Calculated elastic constant C44 and lattice parameter a for 11 crystals of space group P3m1 that contain sulfur. Method: PET-OMAD-S. Code: UPET.

```
crystal	C44 (GPa)	a (Å)
CuAsS2	23.11	3.6611
Cd4HgS5	13.71	4.1321
MgCd2TeS2	12.63	4.2263
Cd2TeS	8.75	4.3416
Zn3HgTe2S2	17.16	4.0730
Cd3TeSeS	12.01	4.3293
Zn2Cd4TeS5	15.62	4.0916
Cd8Te3Se4S	12.15	4.3837
Mg2Hg2SeS3	12.38	4.1340
MgZnSeS	17.21	3.9675
Zn3Hg3Se5S	17.26	4.0988
```

Trend: larger lattice parameter a, lower elastic constant C44. It holds for most rows, not all. One case that does not fit: Zn3Hg3Se5S against Zn3HgTe2S2. The lattice parameter a of Zn3Hg3Se5S is larger (4.0988 Å against 4.0730 Å). Its elastic constant C44 is higher (17.26 GPa against 17.16 GPa). Average lattice parameter a: 4.2508 Å over the 6 crystals that contain cadmium, 3.9869 Å over all others. Lattice parameter a runs from 3.6611 Å for CuAsS2 up to 4.3837 Å for Cd8Te3Se4S.